We calculated the density and volume per atom of 17 crystals of space group R-3 with PBE. The calculations used VASP 6.6.1. The table gives the results. The mean atomic mass is not a calculated result. It follows from the formula.

| crystal | density (g/cm³) | volume per atom (Å³) | mean atomic mass (u) |
|---|---|---|---|
| Be | 1.71 | 8.77 | 9.01 |
| Be6S | 1.97 | 10.40 | 12.30 |
| Cu | 8.06 | 13.09 | 63.55 |
| Si6B | 3.17 | 13.41 | 25.62 |
| Al6Ir | 5.52 | 15.21 | 50.59 |
| W6Cl | 16.47 | 16.40 | 162.64 |
| LiMg6Mo | 2.53 | 20.43 | 31.09 |
| Ga6GeTe | 5.87 | 21.88 | 77.32 |
| BeNiTe6 | 7.02 | 24.64 | 104.16 |
| MgSn6N | 6.29 | 24.78 | 93.82 |
| PdPt2Se6 | 7.06 | 25.36 | 107.82 |
| CdPdTe6 | 6.80 | 30.06 | 123.05 |
| Cs2NbSi6 | 3.06 | 31.83 | 58.58 |
| BeTe6 | 5.75 | 31.97 | 110.66 |
| BiCl6 | 2.89 | 34.65 | 60.24 |
| Sb | 5.73 | 35.31 | 121.76 |
| Te | 5.73 | 36.99 | 127.60 |

For density, W6Cl stands at the top with 16.47 g/cm³. Be stands at the bottom with 1.71 g/cm³. A trend links the two properties. When the density is higher, the mean atomic mass is usually higher as well.

An exception is Cu. Its density of 8.06 g/cm³ is higher than the 5.73 g/cm³ of Te. Its mean atomic mass of 63.55 u is lower than the 127.60 u of Te. The volume per atom of Te is 36.99 Å³, compared with 13.09 Å³ for Cu. This outweighs the heavier atoms of Te, so Te is the less dense of the two.